Table of formation energy, maximum zone-centre phonon frequency without LO shift and mean nearest-neighbour distance for crystals of space group Cmcm

Here are 10 crystals of space group Cmcm with their formation energy, maximum zone-centre phonon frequency without LO shift and mean nearest-neighbour distance. The values come from PET-OMat-S calculations run in UPET.

```
crystal   formation energy (eV/atom)  max. phonon at Γ, no LO shift (cm⁻¹)  mean nearest-neighbour distance (Å)
CsAu2Br3                       −0.72                                188.47                                 2.85
CsInCl2                        −1.51                                151.37                                 3.17
NaPdSi2                        −0.23                                424.61                                 2.57
YMn2GeC                        −0.47                                704.07                                 2.10
VB                             −0.84                                777.31                                 2.02
ScZnNi                         −0.48                                238.65                                 2.59
Co6Ir                           0.24                                313.35                                 2.38
CeFeNiSi                       −0.57                                413.90                                 2.47
CrHSe2                         −0.29                                929.73                                 2.15
CaSi                           −0.54                                377.46                                 2.77
```

There is a rough inverse trend. A higher maximum zone-centre phonon frequency without LO shift usually comes with a smaller mean nearest-neighbour distance. Compare NaPdSi2 and Co6Ir: NaPdSi2 has a maximum zone-centre phonon frequency without LO shift of 424.61 cm⁻¹ and Co6Ir one of 313.35 cm⁻¹, so NaPdSi2 has the higher maximum zone-centre phonon frequency without LO shift. Its mean nearest-neighbour distance is larger, though: 2.57 Å for NaPdSi2, 2.38 Å for Co6Ir. Of all the crystals here, VB has the smallest mean nearest-neighbour distance, 2.02 Å, and CsInCl2 the largest, 3.17 Å.